I run LDA calculations in CP2K 2026.2 for 6 point defects in crystals that contain silicon, and the table shows the resulting maximum atomic spin moment and density of states near the Fermi level. Before these calculations, PBEsol serves to relax the crystal structures.

```
crystal     crystal structure                        defect  max. spin moment of an atom (μB)  DOS within 0.4 eV of the Fermi level (states/eV per atom)
YFe2Si2                I4/mmm    In-doped, cell of 25 atoms                              0.00                                                      0.933
Fe11Si5                 Pm-3m    Ge-doped, cell of 32 atoms                              2.72                                                      0.833
NiMoSi           half-Heusler  Ni vacancy, cell of 23 atoms                              0.00                                                      0.952
LaCoCuSi2               I-4m2    Ni-doped, cell of 25 atoms                              0.66                                                      0.650
CoNiSi2                  Pmm2  Ni vacancy, cell of 31 atoms                              0.00                                                      0.435
VCo4Ni3Si4                 Pm                        25% Cu                              0.15                                                      0.765
```

I see no clear relation between the maximum atomic spin moment and the density of states near the Fermi level in this table.